For 6 crystals of space group R-3m that contain iodine, the minimum optical phonon frequency and maximum zone-centre phonon frequency without LO shift below were calculated with PBE+D3(BJ) using VASP. The formula, not the calculation, gives the mean atomic mass.

| crystal | mean atomic mass (u) | min. optical phonon at Γ (cm⁻¹) | max. phonon at Γ, no LO shift (cm⁻¹) |
|---|---|---|---|
| HgPbI4 | 152.6 | 14.04 | 128.2 |
| CdI2 | 122.1 | 52.36 | 133.0 |
| CdPbI4 | 137.9 | 13.46 | 137.0 |
| Cd2I3Cl | 106.8 | 37.28 | 175.6 |
| MgI2 | 92.7 | 64.75 | 266.9 |
| HfIN | 106.5 | 63.66 | 595.8 |

- Minimum optical phonon frequency and mean atomic mass tend to run opposite ways: a higher minimum optical phonon frequency mostly means a lower mean atomic mass.
- HgPbI4 and CdPbI4 run against the tendency. HgPbI4 has the higher minimum optical phonon frequency, 14.04 cm⁻¹ against 13.46 cm⁻¹, yet the higher mean atomic mass, 152.6 u against 137.9 u.
- The minimum optical phonon frequency is highest for MgI2 and lowest for CdPbI4, at 64.75 cm⁻¹ and 13.46 cm⁻¹.